# Crystals that contain manganese compared by net spin moments per atom

Calculated values only: net spin moments per atom of 8 crystals that contain manganese, obtained with GPAW 26.7.0 at the PBEsol level. All calculations start from structures relaxed with PBE. No calculation lies behind the mean atomic mass. It is fixed by the composition in the formula.

```
crystal,mean atomic mass (u),net moment per atom (μB)
Mn2Fe3 (C2/m),55.48,1.6
Mn3Al3Rh2 (P-6m2),56.45,1.3
Mn3Sn (P6_3/mmc),70.88,1.3
NbMnBi2 (P-3m1),141.45,0.9
Mn2Al2GaPb (P4mm),73.46,0.7
MnCoRu2O6 (R3),41.20,0.5
MnFeAs (P4/nmm),61.90,0.0
HfMnO3 (R-3),56.29,0.0
```

No clear relation between net spin moment per atom and mean atomic mass shows up in this table.